Here are calculated outward shift of the neighbours and maximum shift of a host atom for 15 point defects in crystals that contain indium. The calculations were done with PBE in VASP.

```json
[
  {"crystal": "In2CdO4", "crystal structure": "spinel", "defect": "In vacancy, cell of 27 atoms", "mean outward shift of neighbours (Å)": 0.2, "max. shift of a host atom (Å)": 0.269},
  {"crystal": "Ga3In2As2P3", "crystal structure": "Cm", "defect": "In-on-Ga antisite (next to 1 As and 3 P), cell of 30 atoms", "mean outward shift of neighbours (Å)": 0.1, "max. shift of a host atom (Å)": 0.141},
  {"crystal": "GaIn2BiO6", "crystal structure": "R3", "defect": "Bi-on-In antisite (site 1 of 2), cell of 30 atoms", "mean outward shift of neighbours (Å)": 0.1, "max. shift of a host atom (Å)": 0.169},
  {"crystal": "Al2Ga3InN6", "crystal structure": "P3m1", "defect": "N vacancy (site 4 of 6), cell of 35 atoms", "mean outward shift of neighbours (Å)": 0.0, "max. shift of a host atom (Å)": 0.056},
  {"crystal": "InCu2Ag3", "crystal structure": "P-6m2", "defect": "Cu-on-Ag antisite (next to 12 Ag), cell of 24 atoms", "mean outward shift of neighbours (Å)": 0.0, "max. shift of a host atom (Å)": 0.088},
  {"crystal": "InSn3", "crystal structure": "Cu3Au type", "defect": "In vacancy, cell of 31 atoms", "mean outward shift of neighbours (Å)": 0.0, "max. shift of a host atom (Å)": 0.044},
  {"crystal": "In8As7P", "crystal structure": "R3", "defect": "As-on-In antisite (site 1 of 4), cell of 32 atoms", "mean outward shift of neighbours (Å)": -0.1, "max. shift of a host atom (Å)": 0.354},
  {"crystal": "Al2In3Sb4As", "crystal structure": "Cm", "defect": "Al-on-In antisite (site 3 of 3), cell of 30 atoms", "mean outward shift of neighbours (Å)": -0.1, "max. shift of a host atom (Å)": 0.143},
  {"crystal": "Al3In", "crystal structure": "I4/mmm", "defect": "In vacancy, cell of 35 atoms", "mean outward shift of neighbours (Å)": -0.1, "max. shift of a host atom (Å)": 0.252},
  {"crystal": "Ga5InP6", "crystal structure": "Cm", "defect": "Ga vacancy (site 4 of 5), cell of 23 atoms", "mean outward shift of neighbours (Å)": -0.2, "max. shift of a host atom (Å)": 0.383},
  {"crystal": "GaInSbAs", "crystal structure": "R3m", "defect": "In vacancy, cell of 27 atoms", "mean outward shift of neighbours (Å)": -0.2, "max. shift of a host atom (Å)": 0.290},
  {"crystal": "AlIn3As4", "crystal structure": "R3m", "defect": "In vacancy (site 3 of 3), cell of 31 atoms", "mean outward shift of neighbours (Å)": -0.3, "max. shift of a host atom (Å)": 0.349},
  {"crystal": "Al2In3Sb3As2", "crystal structure": "R3m", "defect": "As vacancy (next to 1 Al and 3 In), cell of 29 atoms", "mean outward shift of neighbours (Å)": -0.3, "max. shift of a host atom (Å)": 0.452},
  {"crystal": "InCuO2", "crystal structure": "P6_3/mmc", "defect": "O vacancy, cell of 31 atoms", "mean outward shift of neighbours (Å)": -0.4, "max. shift of a host atom (Å)": 0.363},
  {"crystal": "In4TeSeS2", "crystal structure": "–", "defect": "In vacancy (next to 1 In, 1 S and 2 Te), sheet, cell of 31 atoms", "mean outward shift of neighbours (Å)": -0.5, "max. shift of a host atom (Å)": 1.385}
]
```

Maximum shift of a host atom ranges from 0.044 Å for the In vacancy in InSn3 up to 1.385 Å for the In vacancy in In4TeSeS2. I see a general tendency for a larger maximum shift of a host atom to go with a smaller outward shift of the neighbours. One case against the trend: for the In vacancy in In2CdO4 the maximum shift of a host atom is 0.269 Å and the outward shift of the neighbours is 0.2 Å, for the N vacancy in Al2Ga3InN6 the maximum shift of a host atom is 0.056 Å and the outward shift of the neighbours is 0.0 Å. The larger maximum shift of a host atom here comes with the larger outward shift of the neighbours.